### Crystals that contain platinum: band gaps

This table contains calculated values of band gaps for 21 crystals that contain platinum. The calculations used HSE06 and were carried out in VASP 6.6.1. Prior to these calculations, all structures were relaxed with r2SCAN+D3(BJ). The column for mean atomic mass is derived from the composition alone.

\begin{tabular}{lrr}
\hline
crystal & mean atomic mass (u) & band gap (eV) \\
\hline
Pt3SnS8 (C2/m) & 80 & 1.68 \\
HfPtSe2S2 (P3m1) & 99 & 1.02 \\
ZrPtSe4 (P2/m) & 100 & 0.60 \\
PtSnS4 (P2/m) & 74 & 1.74 \\
PtSnTe4 (P3m1) & 137 & 0.00 \\
PtTe2 (CdI2 type) & 150 & 0.00 \\
PtSe2 (CdI2 type) & 118 & 0.00 \\
Pt4Te5S3 (P3m1) & 126 & 0.00 \\
Tl2Pt4Bi3I3 (Cm) & 183 & 0.29 \\
HfPt3Te4Se4 (P3m1) & 133 & 0.17 \\
HfPtS4 (P3m1) & 84 & 1.45 \\
PtSn2Se5S (Cm) & 95 & 1.61 \\
TiPtTe2S2 (P2/m) & 94 & 0.00 \\
PtS2 (CdI2 type) & 86 & 1.17 \\
PtSnS4 (P3m1) & 74 & 1.69 \\
Pt4SeS7 (P3m1) & 90 & 0.97 \\
Pt2TeSeS2 (P3m1) & 110 & 0.00 \\
ZrPtSe2S2 (P3m1) & 85 & 0.78 \\
Pt3SnSe8 (C2/m) & 111 & 0.63 \\
HfPt3Se5S3 (Pm) & 105 & 0.88 \\
Pt3SnTe8 (C2/m) & 144 & 0.00 \\
\hline
\end{tabular}

A larger band gap is mostly accompanied by a lower mean atomic mass. Pt3SnSe8 and TiPtTe2S2 deviate from this tendency. Pt3SnSe8 has the larger band gap of the two (0.63 eV against 0.00 eV), yet its mean atomic mass is higher than that of TiPtTe2S2 (111 u against 94 u). The 7 crystals that contain tellurium have a mean band gap of 0.02 eV. The others have a mean of 1.04 eV. For Pt3SnS8 1.68 eV, Pt3SnSe8 0.63 eV, Pt3SnTe8 0.00 eV, which differ only in one element taken from successive periods of the same group, each step down the group lowers the band gap.